Energy above the bulk and density of states near the Fermi level of sheets that contain zirconium

For 10 sheets that contain zirconium we calculated the energy above the bulk and density of states near the Fermi level with PBE+D3(BJ), using VASP, and the results are collected in the following table.

```
crystal             form  energy above the bulk (J/m²)  DOS within 0.2 eV of the Fermi level (states/eV per atom)
YZrCl2      single layer                         0.284                                                      0.920
ZrSnTe2Se2  single layer                         0.369                                                      0.257
ZrVAs2Cl2   single layer                         0.444                                                      0.566
ZrHfTaS6    single layer                         0.462                                                      0.311
ZrHfTe2Se2  single layer                         0.462                                                      0.210
ZrHfNbS6    single layer                         0.472                                                      0.348
ZrSnTe4         2 layers                         0.478                                                      0.360
SrZrTe6         2 layers                         0.541                                                      0.357
ZrMoSe4     single layer                         0.557                                                      0.562
ZrVTe2Se2   single layer                         0.559                                                      0.530
```

We see no clear link between the energy above the bulk and the density of states near the Fermi level among these crystals. The highest energy above the bulk belongs to ZrVTe2Se2 (0.559 J/m²). The lowest energy above the bulk belongs to YZrCl2 (0.284 J/m²).